Calculated formation energy, transverse speed of sound and shear modulus are tabulated for 11 crystals of space group P-6. Calculations were done with PET-MAD-S 1.6 in UPET 0.3.1.

```
crystal       formation energy (eV/atom)  transverse speed of sound (km/s)  shear modulus (GPa)
Ca6Ag6SbAsP4                      −0.854                             2.702                 38.7
Hf3Rh3Si2Ge                       −1.055                             2.793                 89.0
Y3Ag3Si2Pb                        −0.583                             2.477                 45.0
Ta5VN6                            −1.260                             3.552                163.2
Ta2NbV3N6                         −1.247                             4.595                192.2
ZrWN2                             −1.075                             3.764                151.4
TaVC2                             −0.151                             3.521                121.0
Pd6Si2Ge                          −0.644                             2.058                 41.6
Ca3Ag3AsP2                        −0.884                             2.792                 40.9
GaPt6SiGe                         −0.528                             1.395                 31.9
Hf3Rh3SiGe2                       −0.991                             2.657                 82.5
```

A higher transverse speed of sound mostly goes with a higher shear modulus here. Compare Ca6Ag6SbAsP4 (transverse speed of sound 2.702 km/s, shear modulus 38.7 GPa) with Y3Ag3Si2Pb (transverse speed of sound 2.477 km/s, shear modulus 45.0 GPa). Ca6Ag6SbAsP4 has the higher transverse speed of sound, yet the lower shear modulus. At 192.2 GPa, the shear modulus of Ta2NbV3N6 is the highest in the table. The lowest is that of GaPt6SiGe, at 31.9 GPa.